## Table of distance to the site's neighbours, change in volume per atom and maximum gap near the Fermi level across point defects in crystals that contain silver

For 11 point defects in crystals that contain silver we calculated the distance to the site's neighbours, change in volume per atom and maximum gap near the Fermi level with PBEsol, using VASP. The results are collected in the table below.

| crystal | crystal structure | defect | mean distance to neighbours (Å) | change in volume (%) | max. gap near the Fermi level (eV) |
|---|---|---|---|---|---|
| AgReO4 | I4_1/a | Tc-doped, cell of 24 atoms | 1.727 | −0.882 | 1.7 |
| InAgO2 | R-3m | 25% Mg | 2.117 | −4.453 | 1.0 |
| AgGaS2 | I-42d | 12.5% Zn | 2.378 | 0.379 | 0.8 |
| LuAgO2 | R-3m | Mn-doped, cell of 28 atoms | 1.867 | −0.600 | 0.8 |
| MgAg2SnS4 | I-4 | Mo-doped, cell of 32 atoms | 2.290 | −1.305 | 0.6 |
| Cs2AgSbBr6 | Fm-3m | Se-doped, cell of 30 atoms | 2.560 | −1.635 | 0.5 |
| AgBr | rock salt | Te-doped, cell of 32 atoms | 2.747 | 1.152 | 0.4 |
| Ag3SbS3 | R3c | N-doped, cell of 28 atoms | 2.103 | −3.192 | 0.4 |
| AgSbO3 | Fd-3m | Ge-doped, cell of 40 atoms | 1.897 | −2.245 | 0.3 |
| In2CuAgTe4 | I-4 | Ti-doped, cell of 32 atoms | 2.672 | −0.908 | 0.3 |
| Cu5Ag3O4 | Pm | 12.5% N | 1.778 | −0.415 | 0.2 |

In this table, distance to the site's neighbours and change in volume per atom show no clear relation to each other. The mean change in volume per atom is −2.357 % among the 3 crystals that contain antimony and −0.879 % among those that do not. Of the crystals listed, Te-doped AgBr has the largest change in volume per atom (1.152 %) and InAgO2 with 25% Mg has the smallest change in volume per atom (−4.453 %).